**Computed values for indium vacancies: maximum shift of a host atom and outward shift of the neighbours**

We look at 17 indium vacancies in this table. The columns hold the maximum shift of a host atom and outward shift of the neighbours. Every value was calculated with the unnamed code using r2SCAN.

```
crystal      crystal structure                                                                               defect  max. shift of a host atom (Å)  mean outward shift of neighbours (Å)
GaIn4Sb3As2                 Cm                                           In vacancy (site 4 of 4), cell of 29 atoms                           0.59                                 −0.44
In4Te3                    R-3m                                          In vacancy (next to 6 Te), cell of 27 atoms                           0.20                                  0.02
Ac3In                 P6_3/mmc                                                         In vacancy, cell of 23 atoms                           0.14                                  0.06
KIn9Co2                 P6/mmm                                           In vacancy (2-fold site), cell of 23 atoms                           0.16                                  0.07
In6SbAs5                    Pm                                           In vacancy (site 3 of 6), cell of 23 atoms                           0.27                                 −0.20
Al2InSb3                    Cm                                           In vacancy (site 1 of 2), cell of 23 atoms                           0.26                                 −0.19
Ga3In2Sb5                  R3m                                           In vacancy (site 1 of 2), cell of 29 atoms                           0.49                                 −0.41
GaInCu2O4                 C2/m                                                         In vacancy, cell of 31 atoms                           0.23                                  0.17
In5As2P2N                  R3m                                           In vacancy (site 5 of 5), cell of 29 atoms                           0.40                                 −0.28
Ga2In2AsP3                Cmm2                                                         In vacancy, cell of 31 atoms                           0.43                                 −0.24
In                        R-3m                                                         In vacancy, cell of 26 atoms                           0.16                                 −0.08
In2Ag3Au3                 Pmm2                                                         In vacancy, cell of 31 atoms                           0.27                                 −0.08
La2InNi2                P4/mbm                                                         In vacancy, cell of 29 atoms                           0.37                                  0.10
MgIn7                    Fm-3m                                In vacancy (next to 10 In and 2 Mg), cell of 31 atoms                           0.20                                 −0.08
In2Ni3S2                  R-3m                                           In vacancy (6-fold site), cell of 27 atoms                           0.14                                  0.13
Al2In2AsP3                  Cm  In vacancy (site 2 of 2), +0.5% biaxial strain in the (001) plane, cell of 47 atoms                           0.21                                 −0.05
InCuSe2                  I-42d                                                         In vacancy, cell of 31 atoms                           0.17                                 −0.15
```

Now compare outward shift of the neighbours and maximum shift of a host atom. Crystals with a larger outward shift of the neighbours mostly have a smaller maximum shift of a host atom. This is a tendency, not a strict rule. Not every pair follows the trend. For the In vacancy in La2InNi2 the outward shift of the neighbours is 0.10 Å and the maximum shift of a host atom is 0.37 Å. For the In vacancy in InCuSe2 they are −0.15 Å and 0.17 Å. So the In vacancy in La2InNi2 has the larger outward shift of the neighbours, but its maximum shift of a host atom is larger. Which crystal has the largest outward shift of the neighbours? It is the In vacancy in GaInCu2O4, at 0.17 Å. The smallest belongs to the In vacancy in GaIn4Sb3As2, at −0.44 Å.